Results for films that contain oxygen: band gap and ionisation energy

Calculated values of band gap and ionisation energy are given below for 10 films that contain oxygen. All were obtained with r2SCAN+rVV10 in VASP 6.6.1. Relaxation of the structures had been carried out beforehand with PBE.

| crystal | crystal structure | film | band gap (eV) | ionisation energy (eV) |
|---|---|---|---|---|
| La2O3(0001) | P-3m1 | 6.2 Å | 4.36 | 5.88 |
| SiO2(0001) | P3_221 | 5.5 Å | 3.90 | 8.68 |
| LiPbIO(010) | C2/m | 4.1 Å | 3.46 | 5.51 |
| ZrO2(100) | P4_2/nmc | 5.4 Å | 3.11 | 5.20 |
| ZrTiO4(001) | P2_1 | 5.1 Å | 2.97 | 4.68 |
| TiO2(100) | – | 9 Å, O at the surface | 2.79 | 8.09 |
| HfSnO4(100) | C2/m | 10.5 Å | 2.09 | 6.26 |
| In2O3(0001) | R-3c | 7.4 Å | 2.00 | 6.89 |
| GeO2(001) | P4_2/mnm | 8.7 Å | 0.93 | 7.47 |
| NbVO4(100) | Imm2 | 8.0 Å | 0.27 | 4.74 |

The highest ionisation energy in the table is found for SiO2(0001) (8.68 eV), the lowest for ZrTiO4(001) (4.68 eV). For the crystals listed, the band gap shows no clear dependence on the ionisation energy. For ZrTiO4(001) (4.68 eV) and NbVO4(100) (4.74 eV), the ionisation energy is nearly the same, whereas the band gap is 2.97 eV for the former and 0.27 eV for the latter.